# Calculated density of states near the Fermi level and work function of films that contain oxygen

For 8 films that contain oxygen, the density of states near the Fermi level and work function were calculated with PBEsol using GPAW 26.7.0, and the results are collected below. Before the property calculations, each structure was relaxed with r2SCAN.

```
crystal        crystal structure    film  DOS within 0.2 eV of the Fermi level (states/eV per atom)  work function (eV)
Ti6NO2(11-20)              P-31m   7.7 Å                                                        1.3                3.36
RuO2(110)                 rutile   6.3 Å                                                        0.8                5.70
Ag2O(11-20)            CdI2 type   6.2 Å                                                        0.8                5.04
Ti2NbWO8(001)               Immm   3.4 Å                                                        0.7                4.90
ScWO4(010)                  Cmmm   6.9 Å                                                        0.6                4.70
IrO2(101)                 rutile  12.9 Å                                                        0.5                5.37
AlWO4(010)                P2_1/c   9.0 Å                                                        0.4                4.77
VO2(110)                P4_2/mnm   6.4 Å                                                        0.4                5.36
```

Compared across the table, work function and density of states near the Fermi level follow no evident pattern.